### Calculated densities of crystals of space group I4/mmm

For 11 crystals of space group I4/mmm we collect here the densities, obtained from calculations with PBE in the unnamed code. Unlike the other columns, the mean atomic mass is not calculated but read off from the formula.

```
crystal    density (g/cm³)  mean atomic mass (u)
Cu2BiS2                7.3                 80.04
MgNi2S3                4.5                 39.65
Mg2Cl                  2.0                 28.02
TaRu2                 13.5                127.70
Pb5Te2Se3              7.9                152.81
SbI2                   6.0                125.19
Sr2Pd2Ge               5.6                 92.14
Al2GaN3                5.2                 27.62
Be6S                   2.1                 12.30
Ge2As                  6.2                 73.39
Fe                     8.2                 55.84
```

Crystals with a higher density mostly show a higher mean atomic mass too, even if a few do not follow this pattern. One exception is Fe: its density of 8.2 g/cm³ is higher than that of SbI2 (6.0 g/cm³), but its mean atomic mass, 55.84 u, is lower than the 125.19 u of SbI2.

One might expect the crystal with heavier atoms to be the denser one. For SbI2 and Fe this is not so, because the volume per atom of SbI2, 34.91 Å³, is enough above that of Fe, 11.34 Å³, to make SbI2 the less dense. In this set, no crystal exceeds TaRu2 in density (13.5 g/cm³), and none falls below Mg2Cl (2.0 g/cm³).